Crystals of four elements: formation energies

The following table gives the formation energies of 16 crystals of four elements. The values are results of PBEsol calculations carried out in GPAW. The mean atomic mass is not a calculated result. It follows directly from the chemical formula.

\begin{tabular}{lrrr}
\hline
crystal & structure & mean atomic mass (u) & formation energy (eV/atom) \\
\hline
CuSiBiS & R3m & 83 & -0.056 \\
AlGa3In2As6 & P31m & 76 & -0.273 \\
GaTlTeSe & Pm & 120 & -0.420 \\
InCdAgSe3 & Cm & 95 & -0.424 \\
Mg2Zn3PbTe6 & P3m1 & 101 & -0.458 \\
ZrPt7Si5Ge3 & Pm & 113 & -0.614 \\
NaAg2IBr2 & P3m1 & 88 & -0.742 \\
MgZnTeSe & P3m1 & 74 & -0.784 \\
Mg2Cd4Se3S3 & P3m1 & 69 & -0.828 \\
InNi2SbO6 & R3 & 45 & -1.184 \\
TiPbSO2 & Pmm2 & 64 & -1.800 \\
Zr2Hf3TiN6 & C2/m & 71 & -1.900 \\
Sr3FeIrO6 & R-3c & 55 & -2.074 \\
HfSiGeO6 & P1 & 42 & -2.524 \\
MgV2ZnF10 & C2 & 27 & -2.792 \\
KLaTi2O6 & P4/mmm & 37 & -3.116 \\
\hline
\end{tabular}

The mean atomic mass and the formation energy broadly go together: crystals whose mean atomic mass is higher mostly have a higher formation energy. A departure from this is found for ZrPt7Si5Ge3 and CuSiBiS. Although the mean atomic mass of ZrPt7Si5Ge3 is higher (113 u versus 83 u), its formation energy is lower (-0.614 eV/atom versus -0.056 eV/atom). CuSiBiS shows the highest formation energy in the table (-0.056 eV/atom), KLaTi2O6 the lowest (-3.116 eV/atom). The 5 crystals that contain oxygen have a mean formation energy of -2.140 eV/atom, the remainder one of -0.845 eV/atom.